With rSCAN in VASP, the effective electron mass and effective hole mass were calculated for 6 crystals of space group R3m. The table collects the results. These calculations start from structures that had already been relaxed with PBE. Unlike the other columns, the mean atomic mass was not calculated but taken from the formula.

| crystal | electron mass (mₑ) | mean atomic mass (u) | hole mass (mₑ) |
|---|---|---|---|
| SnC | 0.08 | 65 | 0.199 |
| AlGaSbAs | 0.09 | 73 | 0.127 |
| Cd7SeS6 | 0.13 | 76 | 0.446 |
| Al5As2P3 | 0.33 | 38 | 0.322 |
| YSc2In2N5 | 0.42 | 48 | 0.439 |
| SiC | 0.50 | 20 | 0.591 |

The largest effective hole mass in the table belongs to SiC, at 0.591 mₑ, and the smallest to AlGaSbAs, at 0.127 mₑ. On the whole, effective hole mass follows effective electron mass: where the effective electron mass is larger, the effective hole mass tends to be larger. One exception is AlGaSbAs: its effective electron mass is larger than that of SnC (0.09 mₑ against 0.08 mₑ), yet its effective hole mass is smaller, at 0.127 mₑ against 0.199 mₑ.